### Results for crystals of space group P6/mmm: longitudinal speed of sound and transverse speed of sound

This table gives the longitudinal speed of sound and transverse speed of sound for 17 crystals of space group P6/mmm. The values come from calculations with PET-OMat-S, done in UPET.

\begin{tabular}{lrr}
\hline
crystal & longitudinal speed of sound (km/s) & transverse speed of sound (km/s) \\
\hline
ZrCo6Si6 & 7.53 & 4.373 \\
ThNi5 & 4.90 & 2.562 \\
Al2Mo & 6.68 & 3.620 \\
GdCo3Ni2 & 4.83 & 2.538 \\
YB2 & 8.27 & 5.395 \\
LaYAl4Rh6 & 5.51 & 3.049 \\
CaTiGa4 & 4.35 & 2.405 \\
LaAg2 & 2.94 & 1.321 \\
TaB2 & 6.78 & 4.058 \\
Hf & 3.52 & 1.975 \\
NbB2 & 8.87 & 5.471 \\
ThRu3Si2 & 5.79 & 3.222 \\
VB2 & 10.70 & 6.748 \\
LaOs3Si2 & 4.93 & 2.447 \\
TiCo6Si6 & 7.80 & 4.577 \\
YIn2Ru3 & 4.50 & 2.054 \\
ScCo3P2 & 6.87 & 3.731 \\
\hline
\end{tabular}

In most cases, a higher longitudinal speed of sound goes with a higher transverse speed of sound. LaOs3Si2 does not fit the pattern when set beside ThNi5. Its longitudinal speed of sound is higher (4.93 km/s against 4.90 km/s). Its transverse speed of sound is lower (2.447 km/s against 2.562 km/s). The longitudinal speed of sound averages 8.65 km/s over the 4 crystals that contain boron. Over the rest it averages 5.40 km/s. The longitudinal speed of sound is highest for VB2, with 10.70 km/s. It is lowest for LaAg2, with 2.94 km/s. Consider VB2 10.70 km/s, NbB2 8.87 km/s, TaB2 6.78 km/s. Only one element changes, going down its group. The longitudinal speed of sound drops each time.